The values of formation energy and mean nearest-neighbour distance in this table are calculated, not measured. They come from PBEsol runs in VASP for 9 crystals of space group Pmm2.

| crystal | formation energy (eV/atom) | mean nearest-neighbour distance (Å) |
|---|---|---|
| TaRuSn2O6 | −1.650 | 2.0232 |
| Co2Ni2AsP3 | −0.480 | 2.2807 |
| CsTiSeO | −1.559 | 2.3071 |
| Ta3NbS10 | −0.657 | 2.3486 |
| Al4Ni2PtIr | −0.800 | 2.4931 |
| Zn2Hg2Te2SeS | −0.322 | 2.5156 |
| NiRu3 | 0.089 | 2.5688 |
| AlGaIn2Sb4 | −0.080 | 2.7071 |
| Ag5Au3Sb4 | 0.054 | 2.9132 |

Ag5Au3Sb4 has the largest mean nearest-neighbour distance in the table, at 2.9132 Å. TaRuSn2O6 has the smallest, at 2.0232 Å. In this table, the formation energy tends to be higher where the mean nearest-neighbour distance is larger. Al4Ni2PtIr has a larger mean nearest-neighbour distance than Co2Ni2AsP3, at 2.4931 Å against 2.2807 Å. Yet its formation energy is lower, at −0.800 eV/atom against −0.480 eV/atom. Co2Ni2AsP3 and CsTiSeO have nearly the same mean nearest-neighbour distance, at 2.2807 Å and 2.3071 Å. Their formation energy differs clearly, at −0.480 eV/atom and −1.559 eV/atom.